Table of mean nearest-neighbour distance, electron affinity, band gap and surface energy for films that contain silicon

The values in the following table are the mean nearest-neighbour distance, electron affinity, band gap and surface energy of 10 films that contain silicon. I obtained them from PBEsol calculations carried out in the unnamed plane-wave code.

| crystal | crystal structure | film | mean nearest-neighbour distance (Å) | electron affinity (eV) | band gap (eV) | surface energy (J/m²) |
|---|---|---|---|---|---|---|
| Lu2Si2O7(110) | C2/m | 5.3 Å | 1.726 | 2.86 | 3.54 | 1.180 |
| CuSiAsS(11-20) | R3m | 3.8 Å | 2.179 | 4.13 | 1.21 | 0.538 |
| SiGeO4(010) | Cmmm | 9.2 Å | 1.800 | 5.48 | 2.07 | 1.222 |
| CdSiN2(010) | Pna2_1 | 10.0 Å | 1.836 | 4.23 | 1.50 | 1.879 |
| MgSiN2(11-20) | P3m1 | 6.2 Å | 1.763 | 3.10 | 1.88 | 1.078 |
| Si7C(010) | Cm | 3.6 Å | 2.040 | 4.42 | 0.69 | 1.043 |
| Ag2SiSe3(010) | Cmc2_1 | 10.8 Å | 2.359 | 4.33 | 0.96 | 0.196 |
| SiGe2C(11-20) | P3m1 | 7.0 Å | 2.080 | 4.33 | 0.24 | 0.537 |
| SrCu2SiS4(100) | I-42m | 9.2 Å | 2.272 | 3.55 | 1.34 | 0.430 |
| SnSiO4(110) | C222_1 | 15.3 Å | 1.689 | 5.72 | 2.59 | 0.499 |

I see a general tendency for the mean nearest-neighbour distance to be smaller in crystals whose band gap is larger. The tendency does not hold for SrCu2SiS4(100) and Si7C(010): with 1.34 eV the band gap of SrCu2SiS4(100) is larger than the 0.69 eV of Si7C(010), while the mean nearest-neighbour distance of SrCu2SiS4(100), 2.272 Å, is larger than that of Si7C(010), 2.040 Å. No crystal here exceeds the band gap of Lu2Si2O7(110), which is 3.54 eV, and none falls below that of SiGe2C(11-20), which is 0.24 eV.